# Worked example: densities of states near the Fermi level of crystals of space group P4mm

In this exercise we work with 14 crystals of space group P4mm, whose densities of states near the Fermi level were computed at the PBE level in FLEUR MaX-R8.1. All geometries come from an earlier relaxation with PBEsol. Only the mean atomic mass was obtained without calculation, simply from the formula.

```
crystal      mean atomic mass (u)  DOS within 0.2 eV of the Fermi level (states/eV per atom)
CoNi3Si2Ge2                  54.6                                                      0.221
ZnInCdPt                    121.9                                                      0.247
ZnInCdPd                     99.8                                                      0.269
ZnInCdNi                     87.8                                                      0.336
Cu3Se2                       69.7                                                      0.485
MgZrInRu                     82.9                                                      0.518
TiCr2WC2                     60.0                                                      0.603
Na2Mn2SbAs                   58.8                                                      0.622
MnFe6PdPt2                   88.7                                                      0.850
TiAlCoNi                     48.1                                                      0.932
CuRuMo2                      89.1                                                      1.007
FeCo3Ni3Pd                   64.4                                                      1.032
Co3Ni3Pt2                    92.9                                                      1.132
Co2Ni2Pt3Ru                 115.2                                                      1.204
```

At the top of the range stands Co2Ni2Pt3Ru, with a density of states near the Fermi level of 1.204 states/eV per atom. At the bottom stands CoNi3Si2Ge2, with 0.221 states/eV per atom. Comparing mean atomic mass with density of states near the Fermi level row by row, no consistent pattern appears. Similar mean atomic mass does not guarantee similar density of states near the Fermi level, as ZnInCdNi (87.8 u, 0.336 states/eV per atom) and MnFe6PdPt2 (88.7 u, 0.850 states/eV per atom) show.